This table summarises the lattice parameter a, minimum direct gap and density of 6 crystals of space group P-4m2. The values are not measured but were calculated with PBEsol+D3 in SIESTA.

```
crystal   a (Å)  minimum direct gap (eV)  density (g/cm³)
InAlN2     3.30                     1.28              5.5
In2AsP     4.23                     0.20              5.2
AlGa3Sb4   4.34                     0.38              5.2
Ga3AlAs4   4.02                     0.85              4.9
AlGa3P4    3.86                     1.52              3.7
AlBN2      2.80                     2.93              3.4
```

Crystals with a larger minimum direct gap tend, on the whole, to have a smaller lattice parameter a. One departure concerns AlGa3Sb4 and In2AsP. With a minimum direct gap of 0.38 eV, AlGa3Sb4 exceeds In2AsP (0.20 eV), while its lattice parameter a, at 4.34 Å, is larger than that of In2AsP, at 4.23 Å. At the extremes of the table are AlBN2, whose minimum direct gap of 2.93 eV is the largest minimum direct gap listed, and In2AsP, whose minimum direct gap of 0.20 eV is the smallest minimum direct gap.